**Table of band gaps for crystals that contain aluminium**

This section reports the band gaps of 8 crystals that contain aluminium. The values were calculated with VASP 6.6.1, using DD-PBE0. The crystal structures used here had previously been relaxed with r2SCAN. The column of mean atomic mass is given for reference and follows from the formula alone. The calculations do not establish that every crystal listed can be made. Some of them are purely hypothetical.

| crystal | structure | mean atomic mass (u) | band gap (eV) |
|---|---|---|---|
| Al2GaAs3 | I-4m2 | 58.1 | 1.782 |
| Al2Ga2SbP3 | Amm2 | 51.0 | 0.759 |
| Al2GaSb3 | I-4m2 | 81.5 | 1.001 |
| AlInAsP | R3m | 61.9 | 1.751 |
| Al2GaP3 | I-4m2 | 36.1 | 2.154 |
| Mg2AlAgTe4 | I-42m | 86.7 | 2.715 |
| LaAlO3 | R-3c | 42.8 | 5.707 |
| GaAlP2 | Pmn2_1 | 39.7 | 2.235 |

The smallest band gap was calculated for Al2Ga2SbP3, 0.759 eV, whereas LaAlO3 reaches the largest band gap in the set, 5.707 eV. When the band gap is compared with the mean atomic mass across the table, no systematic trend emerges. For the subset of 5 crystals that contain gallium, the average band gap amounts to 1.586 eV, whereas the other crystals average 3.391 eV. A steady decrease of the band gap is observed on going down the group in Al2GaP3 2.154 eV, Al2GaAs3 1.782 eV, Al2GaSb3 1.001 eV.